We calculated the density, mean nearest-neighbour distance and effective hole mass of 11 crystals that contain oxygen with PBE, using Quantum ESPRESSO, and collect the results in the table below. Calculations of this kind do not show whether all of these crystals can be made, and some of them exist only on paper.

```
crystal,structure,density (g/cm³),mean nearest-neighbour distance (Å),hole mass (mₑ)
NaLaZr2O6,I-42m,5.3,2.1948,1.3
Li2NbAsO6,R-3,4.6,1.9051,2.3
Ga6BiPO14,R3m,5.5,1.8288,4.1
GaInO3,R-3,6.7,2.0088,1.8
Y2ZrHgO6,P2_1/c,6.2,2.1012,1.6
Ba4SnPbO8,P2/m,6.6,2.3255,1.8
ZrSnO4,Cmmm,5.9,2.0987,1.8
LiYSO,P3m1,3.3,2.1860,0.9
SiAs2O7,P6_3/m,3.6,1.7262,2.8
BaCaTi2O6,Amm2,4.8,2.0216,1.3
Li6CoO4,P4_2/nmc,2.7,1.9366,4.7
```

For the majority of entries, a crystal whose mean nearest-neighbour distance is larger than that of another has a smaller effective hole mass. This trend is not without exceptions. Ba4SnPbO8 has a larger mean nearest-neighbour distance than BaCaTi2O6 (2.3255 Å against 2.0216 Å), yet its effective hole mass is larger (1.8 mₑ against 1.3 mₑ). The largest effective hole mass in the table belongs to Li6CoO4 (4.7 mₑ) and the smallest effective hole mass to LiYSO (0.9 mₑ).